**Computed minimum direct gaps for a set of crystals of space group Amm2**

The table holds minimum direct gaps for 9 crystals of space group Amm2. The values come from G0W0@PBE calculations run in VASP 6.6.1. Before these calculations, each structure was relaxed with PBE. The mean atomic mass is not a calculated result. It follows from the formula.

| crystal | minimum direct gap (eV) | mean atomic mass (u) |
|---|---|---|
| In4AsP3 | 0.58 | 78 |
| AlGa3Sb2P2 | 0.73 | 68 |
| AlGa3As3P | 1.43 | 61 |
| PbTiO3 | 4.33 | 61 |
| Ga4AsP3 | 1.88 | 56 |
| MgZn3O4 | 2.64 | 36 |
| Al4AsP3 | 2.17 | 34 |
| TiGeO3 | 4.02 | 34 |
| CaTiO3 | 4.64 | 27 |

Minimum direct gap ranges from 0.58 eV for In4AsP3 to 4.64 eV for CaTiO3. On the whole, as minimum direct gap rises, mean atomic mass falls, with some departures. PbTiO3 and Al4AsP3 do not fit. The minimum direct gap is larger for PbTiO3 (4.33 eV against 2.17 eV), while the mean atomic mass of PbTiO3 is higher (61 u against 34 u).